Listed below are 13 crystals of three elements together with their formation energy and Young's modulus, as calculated in UPET 0.3.1 at the PET-OMat-S level.

```
crystal                formation energy (eV/atom)  Young's modulus (GPa)
Hf5TiTe6 (P-62m)                           -0.661                 158.81
CoNiPt2 (Cm)                               -0.075                 211.44
CaYMg4 (P-6m2)                             -0.090                  47.75
Pb4TeS3 (Pm-3m)                            -0.452                  61.60
Li2AgN (P4/mmm)                            -0.161                  58.65
Ni3RuSi8 (Pm-3m)                           -0.370                 115.55
ZrWN2 (P-3m1)                              -0.796                 476.29
K3NaH4 (Pmmm)                              -0.190                  27.60
CoMoSi (half-Heusler)                      -0.204                 176.76
ZrPdSi2 (Pmn2_1)                           -0.633                 141.38
MgHgS2 (P-4m2)                             -0.765                  47.16
TaAlC2 (P6_3mc)                            -0.028                 175.66
Si3GeSn2 (Cm)                               0.108                  94.13
```

In this table there is no clear relation between the Young's modulus and the formation energy. Compare CaYMg4 and MgHgS2: their Young's moduli are almost equal, at 47.75 GPa and 47.16 GPa, whereas their formation energies differ markedly, at -0.090 eV/atom and -0.765 eV/atom. The highest formation energy in the table belongs to Si3GeSn2, at 0.108 eV/atom, and the lowest to ZrWN2, at -0.796 eV/atom.